### Computed formation energy, density and mean nearest-neighbour distance in crystals that contain tungsten

This table holds 8 crystals that contain tungsten. The formation energy, density and mean nearest-neighbour distance shown for each were calculated with PBE in SIESTA.

```
crystal           formation energy (eV/atom)  density (g/cm³)  mean nearest-neighbour distance (Å)
WMo2O9 (Cmmm)                          −2.04            4.706                                 1.91
Nb2RuWO8 (Cmm2)                        −2.13            7.172                                 2.00
TaW3O8 (Cmmm)                          −2.14           10.352                                 2.00
Ti2VW3N6 (Imm2)                        −1.19           11.025                                 2.14
WMoSe6 (P4mm)                           0.15            4.577                                 2.36
Hf2TiWSi8 (C222)                       −0.45            7.476                                 2.58
AlW3 (Pm-3n)                           −0.06           15.272                                 2.58
VWSi4 (Cmmm)                           −0.39            7.184                                 2.59
```

On the whole, formation energy rises with mean nearest-neighbour distance in this table, though not in every case. Compare VWSi4 with WMoSe6: with mean nearest-neighbour distance values of 2.59 Å and 2.36 Å, the mean nearest-neighbour distance of VWSi4 is larger. Its formation energy, however, is lower, at −0.39 eV/atom against 0.15 eV/atom. The mean nearest-neighbour distance ranges from 1.91 Å for WMo2O9 up to 2.59 Å for VWSi4.